## Lattice parameter a and density of crystals of the NiAs type

The lattice parameter a and density shown here were obtained from r2SCAN calculations in VASP 6.6.1 for 11 crystals of the NiAs type.

```
crystal   a (Å)  density (g/cm³)
PdSb     4.1059             9.19
AgBi     4.5803            10.26
ZnTe     4.0555             6.76
HgTe     4.2549             9.44
ZrC      3.3669             6.57
PtGe     3.8359            12.96
BeS      3.2992             2.75
LaI      3.9754             6.60
BeTe     3.8549             5.84
BeSe     3.5139             4.93
HgS      3.8806             8.91
```

The largest lattice parameter a in the table was found for AgBi, at 4.5803 Å, while the smallest lattice parameter a was that of BeS, at 3.2992 Å. When the crystals were compared, those with a larger lattice parameter a mostly also had a higher density. The trend was broken by ZnTe and PtGe: although the lattice parameter a of ZnTe (4.0555 Å) was larger than that of PtGe (3.8359 Å), its density (6.76 g/cm³) was lower than that of PtGe (12.96 g/cm³).